## Calculated Fermi velocity, c-axis product of resistivity and mean free path and volume per atom for crystals of space group I4_1/amd

This table covers 6 crystals of space group I4_1/amd. It shows Fermi velocity, c-axis product of resistivity and mean free path and volume per atom. These were computed with PBE, using Quantum ESPRESSO 7.5.

```
crystal	mean Fermi velocity (×10⁵ m/s)	c-axis product of resistivity and mean free path (×10⁻¹⁶ Ω m²)	volume per atom (Å³)
TiAl	3.049	18.5	16.41
NbAl	4.289	8.6	16.93
AlSb	10.336	10.6	23.32
Sn	12.376	9.6	28.41
Si	12.657	6.3	15.36
Al	13.710	4.3	19.12
```

C-axis product of resistivity and mean free path and Fermi velocity tend to move in opposite directions. Where the c-axis product of resistivity and mean free path is larger, the Fermi velocity is usually lower. AlSb and NbAl are one exception. The c-axis product of resistivity and mean free path of AlSb is larger (10.6 ×10⁻¹⁶ Ω m² against 8.6 ×10⁻¹⁶ Ω m²). But its Fermi velocity is higher (10.336 ×10⁵ m/s against 4.289 ×10⁵ m/s).